This table gives the formation energy, lattice parameter a and band gap of 9 crystals with the cubic perovskite structure that contain fluorine, as obtained from LDA calculations carried out in GPAW 26.7.0.

```json
[
  {"crystal": "RbMgF3", "formation energy (eV/atom)": -3.5044, "a (Å)": 3.9834, "band gap (eV)": 7.5},
  {"crystal": "BaLiF3", "formation energy (eV/atom)": -3.7292, "a (Å)": 3.9107, "band gap (eV)": 6.6},
  {"crystal": "CaLiF3", "formation energy (eV/atom)": -3.5999, "a (Å)": 3.6450, "band gap (eV)": 6.5},
  {"crystal": "LiPbF3", "formation energy (eV/atom)": -2.7269, "a (Å)": 3.8001, "band gap (eV)": 3.7},
  {"crystal": "RbMnF3", "formation energy (eV/atom)": -2.5850, "a (Å)": 4.1384, "band gap (eV)": 2.2},
  {"crystal": "RbNiF3", "formation energy (eV/atom)": -2.3141, "a (Å)": 3.9573, "band gap (eV)": 1.0},
  {"crystal": "TiClF3", "formation energy (eV/atom)": -2.6306, "a (Å)": 3.9004, "band gap (eV)": 0.0},
  {"crystal": "TaClF3", "formation energy (eV/atom)": -2.4160, "a (Å)": 3.9849, "band gap (eV)": 0.0},
  {"crystal": "RbCuF3", "formation energy (eV/atom)": -2.2631, "a (Å)": 3.9883, "band gap (eV)": 0.0}
]
```

The mean band gap is 5.6 eV for the 3 crystals that contain lithium and 1.8 eV for all other entries. Looking down the table, one sees that the formation energy mostly runs opposite to the band gap: crystals with a larger band gap usually have a lower formation energy. RbNiF3 is an exception to this trend: its band gap is larger than that of TiClF3 (1.0 eV against 0.0 eV), yet its formation energy is higher (-2.3141 eV/atom against -2.6306 eV/atom). Calculated with LDA, band gaps usually come out smaller than in measurement.